**Calculated defect formation energy, maximum shift of a host atom and outward shift of the neighbours of point defects in crystals that contain tin**

The table below lists the defect formation energy, maximum shift of a host atom and outward shift of the neighbours of 10 point defects in crystals that contain tin, calculated with LDA in VASP.

\begin{tabular}{lrrrrr}
\hline
crystal & crystal structure & defect & defect formation energy (eV) & max. shift of a host atom (Å) & mean outward shift of neighbours (Å) \\
\hline
Ba2TiSnO6 & Fm-3m & Ba vacancy, cell of 29 atoms & 9.74 & 0.1 & 0.049 \\
RbKSn2O3 & R-3m & Rb vacancy, cell of 27 atoms & 3.06 & 0.1 & 0.120 \\
Ta3Sn & Pm-3n & Ta-on-Sn antisite, cell of 32 atoms & -0.13 & 0.0 & -0.032 \\
HfSnO4 & P2\_1/m & Hf vacancy, cell of 23 atoms & 17.77 & 0.3 & 0.154 \\
Hf2AgIrSn2 & R3m & Ir-on-Hf antisite (10-fold site), cell of 24 atoms & 4.27 & 0.1 & -0.013 \\
Zn2GeSnO6 & R3 & Ge-on-Sn antisite, cell of 40 atoms & -0.29 & 0.2 & -0.132 \\
Si4SnC5 & R3m & C vacancy (site 1 of 5), cell of 39 atoms & 3.62 & 0.2 & 0.014 \\
Mg2SiSnN4 & I-4 & Mg vacancy (site 2 of 2), cell of 31 atoms & 7.08 & 0.2 & 0.179 \\
Sn3Se5S & P3m1 & S-on-Se antisite (site 2 of 5), cell of 36 atoms & -0.28 & 0.0 & -0.023 \\
HfPdSn & half-Heusler & Pd vacancy, cell of 23 atoms & 3.06 & 0.1 & -0.095 \\
\hline
\end{tabular}

Of all entries, the Hf vacancy in HfSnO4 has the highest defect formation energy (17.77 eV) and the Ge-on-Sn antisite in Zn2GeSnO6 the lowest (-0.29 eV). Crystals with a larger outward shift of the neighbours mostly have a higher defect formation energy as well.

For the Rb vacancy in RbKSn2O3 and the Ir-on-Hf antisite in Hf2AgIrSn2, the tendency is reversed. Although the Rb vacancy in RbKSn2O3 has the larger outward shift of the neighbours (0.120 Å against -0.013 Å), its defect formation energy of 3.06 eV is lower than that of the Ir-on-Hf antisite in Hf2AgIrSn2, 4.27 eV. Averaged over the 3 crystals that contain hafnium, the defect formation energy is 8.37 eV, compared with 3.26 eV for the rest. For these neutral defects, the energies assume that atoms are exchanged with the pure elements.